Mean nearest-neighbour distance, minimum direct gap and Poisson's ratio across crystals that contain bismuth

These are calculated values, not measured ones: mean nearest-neighbour distance, minimum direct gap and Poisson's ratio for 13 crystals that contain bismuth, computed with LDA using CP2K 2026.2. The mean atomic mass follows from the formula alone and was not computed.

| crystal | structure | mean nearest-neighbour distance (Å) | mean atomic mass (u) | minimum direct gap (eV) | Poisson's ratio |
|---|---|---|---|---|---|
| BiSbTeSe2 | P2/m | 2.885 | 123 | 0.161 | 0.246 |
| GeBi2Se4 | R3m | 2.799 | 115 | 0.436 | 0.325 |
| Ga2InBiO6 | P-3m1 | 2.001 | 56 | 1.685 | 0.341 |
| BiClO | P4/nmm | 2.556 | 87 | 2.678 | 0.296 |
| GeBiSbTe4 | R3m | 2.989 | 131 | 0.253 | 0.234 |
| BiBrO | P4/nmm | 2.601 | 102 | 2.187 | 0.256 |
| BiSbTe2S | R3m | 2.949 | 124 | 0.238 | 0.247 |
| Bi2Te2Se | R3m | 3.006 | 150 | 0.238 | 0.251 |
| Ca2BiCl | P3m1 | 2.850 | 81 | 0.942 | 0.357 |
| BiI3 | P-31m | 3.068 | 147 | 2.016 | 0.279 |
| Bi2Sb2Te3S3 | R3m | 2.900 | 114 | 0.362 | 0.251 |
| Al4Bi2SbAs | P-42m | 2.567 | 90 | 0.594 | 0.261 |
| GeBi2Sb2Te7 | P-3m1 | 3.022 | 136 | 0.160 | 0.228 |

There is a tendency for the minimum direct gap to be larger where the Poisson's ratio is higher. An exception to this is GeBi2Se4 compared with BiBrO. Its Poisson's ratio is higher (0.325 against 0.256), and still its minimum direct gap (0.436 eV) is smaller than that of BiBrO (2.187 eV). GeBi2Sb2Te7 sits at the low end with a Poisson's ratio of 0.228, and Ca2BiCl at the high end with 0.357.

Not all of these crystals are necessarily possible to make, and calculations like these cannot decide that. Some exist only on paper.